Band gaps across crystals of space group C2

Calculated band gaps for 16 crystals of space group C2 follow. Method: HSE06, program: VASP. Structures were relaxed beforehand with PBEsol. The mean atomic mass column comes from the chemical formula, not from the calculations.

| crystal | mean atomic mass (u) | band gap (eV) |
|---|---|---|
| Li4TaNb2BiO12 | 39.77 | 2.81 |
| BiSbTe3 | 142.71 | 0.35 |
| ZrHfSe2S2 | 81.96 | 2.45 |
| Cu2NCl | 44.14 | 0.00 |
| La2TaNbO8 | 56.64 | 5.29 |
| GeSn3Se8 | 88.38 | 2.10 |
| Fe2Cu2Te3S | 81.71 | 0.00 |
| BiSbSe3 | 113.53 | 0.86 |
| Zr2Zn2Cu3AgSe8 | 77.72 | 1.72 |
| BiSbS3 | 85.38 | 1.38 |
| ZnBeGe2As2P2 | 53.93 | 1.49 |
| HfTi2O6 | 41.14 | 5.50 |
| Mg3Zn2HgO6 | 41.69 | 2.50 |
| In2Au2Te3S | 129.81 | 0.65 |
| BaTi2O5 | 39.13 | 3.56 |
| TiGeO4 | 30.75 | 5.83 |

Band gap drops steadily along the series BiSbS3 1.38 eV, BiSbSe3 0.86 eV, BiSbTe3 0.35 eV. As a rule, the mean atomic mass is lower in crystals whose band gap is larger. Compare GeSn3Se8 and Cu2NCl: band gap is 2.10 eV and 0.00 eV, mean atomic mass is 88.38 u and 44.14 u. So GeSn3Se8 has the larger band gap but the higher mean atomic mass. Mean band gap: 4.96 eV for the 3 crystals that contain titanium, 1.66 eV for the rest.

Calculations of this kind leave open whether each crystal can be made. Some of them exist only on paper.